The maximum zone-centre phonon frequency without LO shift and mean nearest-neighbour distance of crystals of space group P-6m2

Calculations with PET-OMat-S in UPET provide the maximum zone-centre phonon frequency without LO shift and mean nearest-neighbour distance of the 10 crystals of space group P-6m2 gathered in the table below. The column of mean atomic masses is derived from the formulae and does not depend on the calculations.

```
crystal    max. phonon at Γ, no LO shift (cm⁻¹)  mean nearest-neighbour distance (Å)  mean atomic mass (u)
Cr2BiSb                                     229                                2.778                   109
Ni3Pd                                       277                                2.496                    71
TiNbN2                                      614                                2.189                    42
ZrNi6Si4                                    417                                2.322                    51
CsLi2CuS2                                   299                                2.901                    46
GaAlN2                                      656                                1.921                    31
La2MgP2Te                                   486                                2.719                    82
Co2SbP                                      310                                2.390                    68
Y2NiSnS6                                    402                                2.465                    55
Hf4AlInC2                                   596                                2.472                   110
```

A tendency can be seen between the two properties, in that a higher maximum zone-centre phonon frequency without LO shift usually comes with a smaller mean nearest-neighbour distance. A departure from this tendency is seen for La2MgP2Te and Co2SbP. Of the two, La2MgP2Te has the higher maximum zone-centre phonon frequency without LO shift, 486 cm⁻¹ compared with 310 cm⁻¹, whereas its mean nearest-neighbour distance, 2.719 Å, is larger than the 2.390 Å of Co2SbP. Of the crystals listed, GaAlN2 has the highest maximum zone-centre phonon frequency without LO shift, 656 cm⁻¹, and Cr2BiSb the lowest, at 229 cm⁻¹.